### Calculated Fermi velocity, volume per atom and formation energy of crystals of three elements

Here I collect 11 crystals of three elements together with their Fermi velocity, volume per atom and formation energy. All values come from my own r2SCAN-L calculations in VASP.

<table>
<tr><th>crystal</th><th>mean Fermi velocity (×10⁵ m/s)</th><th>volume per atom (Å³)</th><th>formation energy (eV/atom)</th></tr>
<tr><td>CaNiO2 (P4/mmm)</td><td>2.22</td><td>11.36</td><td>-2.05</td></tr>
<tr><td>CaCrO2 (P4/mmm)</td><td>2.51</td><td>11.99</td><td>-2.39</td></tr>
<tr><td>Ti2CuW (P4/mmm)</td><td>3.20</td><td>15.32</td><td>-0.05</td></tr>
<tr><td>CaMnO2 (P4/mmm)</td><td>3.35</td><td>11.99</td><td>-2.44</td></tr>
<tr><td>Ti2InW (P4/mmm)</td><td>3.37</td><td>17.53</td><td>-0.18</td></tr>
<tr><td>HfTi2N (Cmmm)</td><td>3.53</td><td>14.82</td><td>-1.08</td></tr>
<tr><td>MgScCu2 (Heusler)</td><td>5.04</td><td>16.00</td><td>-0.21</td></tr>
<tr><td>MgScAg2 (Heusler)</td><td>5.04</td><td>19.02</td><td>-0.22</td></tr>
<tr><td>MnCo2Ge (Heusler)</td><td>5.05</td><td>11.61</td><td>-0.27</td></tr>
<tr><td>Ta2SiGe (Cmmm)</td><td>7.37</td><td>16.31</td><td>-0.07</td></tr>
<tr><td>SrAgO2 (P4/mmm)</td><td>7.91</td><td>14.98</td><td>-1.66</td></tr>
</table>

Where the formation energy is higher, the volume per atom is mostly larger as well. Compare Ti2CuW and MgScAg2. The formation energy is -0.05 eV/atom for Ti2CuW and -0.22 eV/atom for MgScAg2, the volume per atom 15.32 Å³ and 19.02 Å³. Here the crystal with the higher formation energy has the smaller volume per atom, contrary to the trend.

CaNiO2 and CaMnO2 break the tendency too. I get a higher formation energy for CaNiO2 (-2.05 eV/atom, compared with -2.44 eV/atom for CaMnO2), but the volume per atom of CaNiO2 is smaller, at 11.36 Å³ compared with 11.99 Å³. The mean volume per atom is 11.78 Å³ for the 3 crystals that contain calcium and 15.70 Å³ for all others. Of the crystals in the table, MgScAg2 has the largest volume per atom (19.02 Å³) and CaNiO2 the smallest (11.36 Å³).